Listing of elastic constant C44, elastic constant C13 and mean nearest-neighbour distance for crystals that contain tungsten

The table lists elastic constant C44, elastic constant C13 and mean nearest-neighbour distance for 15 crystals that contain tungsten, calculated with PET-OMat-S in UPET 0.3.1.

```
crystal	structure	C44 (GPa)	C13 (GPa)	mean nearest-neighbour distance (Å)
ZrWSe4	P4/mmm	8.2	48.2	2.758
Ga5PtW2	P4/mmm	35.7	92.7	2.722
Ti2Ru3W	P4/mmm	110.8	171.5	2.652
TaWSe8	P422	20.3	19.8	2.648
CoNiW2	P4/mmm	61.9	163.8	2.614
TaWMoAs3	R3	159.6	142.4	2.578
TaNi6W	P-6m2	75.0	143.8	2.526
TiCo6W	P4/mmm	173.0	158.9	2.523
CoWAs	P4/nmm	72.4	156.4	2.370
WMoSiC	P3m1	200.2	176.6	2.292
TaWMoN3	R3	150.9	233.8	2.204
ZrWMoC2	R3m	103.2	146.2	2.167
VW2CN2	P3m1	163.8	176.0	2.149
CrW2MoN4	P3m1	165.4	160.9	2.136
Zr2HfW3N6	P-6	155.2	150.2	2.077
```

The largest mean nearest-neighbour distance belongs to ZrWSe4 (2.758 Å), the smallest to Zr2HfW3N6 (2.077 Å). Across the table, elastic constants C44 and mean nearest-neighbour distances mostly move in opposite directions. Not every pair follows the rule. The elastic constant C44 of WMoSiC is higher than that of Zr2HfW3N6, 200.2 GPa against 155.2 GPa, yet its mean nearest-neighbour distance, 2.292 Å, is larger than that of Zr2HfW3N6, 2.077 Å.